## Elastic constant C12, elastic constant C11, minimum optical phonon frequency and Debye temperature for a set of crystals that contain carbon

The table below lists the elastic constant C12, elastic constant C11, minimum optical phonon frequency and Debye temperature of 16 crystals that contain carbon, as calculated with PET-MAD-S 1.6 in UPET 0.3.1.

\begin{tabular}{lrrrr}
\hline
crystal & C12 (GPa) & C11 (GPa) & min. optical phonon at Γ (cm⁻¹) & elastic Debye temperature (K) \\
\hline
Nb2W2CN (P4mm) & 201.05 & 404 & 112.0 & 469 \\
Hf2NbC2N (I4mm) & 187.57 & 472 & 109.6 & 548 \\
ZrTa4W3C8 (R3m) & 176.24 & 458 & 50.7 & 485 \\
TiNb3WC5 (R3m) & 150.98 & 451 & 73.2 & 620 \\
Ti3Mo3C2N4 (P-3m1) & 136.08 & 469 & 90.3 & 760 \\
Ta8C5 (R-3m) & 134.07 & 418 & 125.6 & 415 \\
Ta4NbC5 (R-3m) & 131.81 & 421 & 75.0 & 478 \\
HfTi2C3 (I4/mmm) & 125.70 & 454 & 164.6 & 697 \\
HfTi4NbC6 (P3m1) & 124.36 & 485 & 99.5 & 761 \\
Ti2Ta2VC5 (R-3m) & 118.81 & 441 & 87.7 & 632 \\
Ga2InAu3C3 (P-62m) & 114.91 & 149 & 17.5 & 243 \\
Zr4HfCN4 (R3m) & 107.85 & 391 & 86.7 & 591 \\
HfSnC2 (P-4m2) & 65.89 & 256 & 129.5 & 339 \\
LuYP4C4 (P4/m) & 63.79 & 102 & 69.9 & 358 \\
Ge3C (P-4m2) & 54.72 & 176 & 123.6 & 424 \\
Ga13C2 (R-3m) & 42.64 & 121 & 73.0 & 324 \\
\hline
\end{tabular}

The elastic constant C12 ranges from 42.64 GPa for Ga13C2 to 201.05 GPa for Nb2W2CN. A higher elastic constant C12 tends to go with a higher elastic constant C11 in this table. This does not hold for Nb2W2CN and HfTi4NbC6. The elastic constant C12 of Nb2W2CN is higher (201.05 GPa against 124.36 GPa), but its elastic constant C11 is lower (404 GPa against 485 GPa). Taken together, the 3 crystals that contain tungsten give a mean elastic constant C12 of 176.09 GPa, the remaining ones a mean of 108.32 GPa. Whether each of these crystals can actually be made is not established by such calculations. Some are known only on paper.